Computed band gap and electron affinity of single layers

Listed here are 11 single layers with their band gap and electron affinity. These are calculated values, obtained with PBEsol+SOC in GPAW 26.7.0, not measurements. Before these calculations, the structures had been relaxed with another method, PBE.

```
crystal    band gap (eV)  electron affinity (eV)
WS2                0.000                    5.49
HfTiSe2S2          0.000                    5.44
ZrSeS              0.443                    5.37
Zr2SeS3            0.717                    5.35
ZrS2               1.073                    5.35
Zr2Se3S            0.365                    5.30
ZrSe2              0.285                    5.21
MoSe2              1.327                    3.97
WSe2               1.228                    3.69
TeO2               2.427                    3.69
HfO2               3.478                    3.24
```

The electron affinity and the band gap tend to run in opposite directions here. Where the electron affinity is larger, the band gap is mostly smaller. Zr2SeS3 and ZrSe2 show an exception. The electron affinity is larger for Zr2SeS3 (5.35 eV, against 5.21 eV for ZrSe2), yet the band gap of Zr2SeS3 is larger: 0.717 eV against 0.285 eV. Averaged over the 6 crystals that contain sulfur, the band gap is 0.433 eV, compared with 1.749 eV for the rest.